**Computed substitution energy, change in volume per atom and distance to the site's neighbours across niobium-doped crystals**

What follows is a table of substitution energy, change in volume per atom and distance to the site's neighbours for 9 niobium-doped crystals, computed with PBEsol in the unnamed plane-wave code.

```
crystal    crystal structure                                                                defect  substitution energy (eV)  change in volume (%)  mean distance to neighbours (Å)
Sc2C               CdI2 type                                            Nb-doped, cell of 27 atoms                       0.2                  -1.9                            2.101
BaSrZr2O6              I-42m                                            Nb-doped, cell of 40 atoms                       2.6                  -0.7                            2.027
ZrN                rock salt                                            Nb-doped, cell of 32 atoms                       1.5                  -0.7                            2.273
ZrVN2                  P-3m1  Nb-doped, −4.5% biaxial strain in the (0001) plane, cell of 36 atoms                       0.0                  -0.3                            2.250
TiAl2                   Cmmm                                            Nb-doped, cell of 36 atoms                       0.2                   0.2                            2.826
Ti3AlC                 Pm-3m                                            Nb-doped, cell of 40 atoms                       0.6                   0.4                            2.137
TiB                     Pnma                                            Nb-doped, cell of 32 atoms                       0.0                   0.5                            2.387
Fe2MoB4                 Immm                                            Nb-doped, cell of 35 atoms                      -0.8                   0.7                            2.378
TaV4Mo                 F-43m                                            Nb-doped, cell of 24 atoms                       0.7                   1.6                            2.525
```

Nb-doped TaV4Mo has the largest change in volume per atom here (1.6 %), and Nb-doped Sc2C the smallest (-1.9 %). Crystals with a larger change in volume per atom mostly have a larger distance to the site's neighbours as well, though not in every case. Against the tendency, Nb-doped Fe2MoB4 and Nb-doped TiAl2 stand the other way round in distance to the site's neighbours: Nb-doped Fe2MoB4 has the larger change in volume per atom (0.7 % vs. 0.2 %), but a distance to the site's neighbours of 2.378 Å, which is smaller than 2.826 Å. The same thing happens with Nb-doped Ti3AlC and Nb-doped ZrN. Although Nb-doped Ti3AlC has a larger change in volume per atom (0.4 % vs. -0.7 %), its distance to the site's neighbours is smaller, with 2.137 Å for Nb-doped Ti3AlC against 2.273 Å for Nb-doped ZrN. For these defects, the charge is neutral and the reference for exchanged atoms is the pure elements.